Elastic constant C12, volume per atom, Grüneisen parameter and heat capacity at 300 K calculated for crystals with the Heusler structure that contain gold

UPET 0.3.1 calculations at the PET-OMAD-S level were carried out for 11 crystals with the Heusler structure that contain gold, and the resulting elastic constant C12, volume per atom, Grüneisen parameter and heat capacity at 300 K are tabulated below.

| crystal | C12 (GPa) | volume per atom (Å³) | Grüneisen parameter at 300 K | isobaric heat capacity at 300 K (J/(K·mol of atoms)) |
|---|---|---|---|---|
| Li2AgAu | 57 | 14.57 | 2.061 | 23.2 |
| MgScAu2 | 86 | 17.95 | 2.158 | 24.5 |
| ScAlAu2 | 108 | 17.20 | 2.664 | 24.8 |
| Zn2AgAu | 115 | 15.16 | 2.879 | 25.6 |
| YAu2Sn | 94 | 20.76 | 2.647 | 25.6 |
| HfInAu2 | 132 | 18.71 | 2.590 | 25.3 |
| TiAlAu2 | 137 | 16.18 | 2.582 | 24.6 |
| YInAu2 | 90 | 20.37 | 2.557 | 25.4 |
| LiAlAu2 | 92 | 14.94 | 2.361 | 23.7 |
| ZrInAu2 | 124 | 18.92 | 2.570 | 25.2 |
| ScInAu2 | 102 | 18.65 | 2.528 | 25.2 |

Where the heat capacity at 300 K is higher, the volume per atom is, as a rule, larger too. This tendency is not followed by Zn2AgAu and ZrInAu2. Although Zn2AgAu has the higher heat capacity at 300 K (25.6 J/(K·mol of atoms) against 25.2 J/(K·mol of atoms)), its volume per atom is smaller (15.16 Å³ against 18.92 Å³).

Among the crystals listed, YAu2Sn has the largest volume per atom, at 20.76 Å³, and Li2AgAu the smallest, at 14.57 Å³. A mean volume per atom of 19.16 Å³ is found for the 4 crystals that contain indium, compared with 16.68 Å³ for the remainder.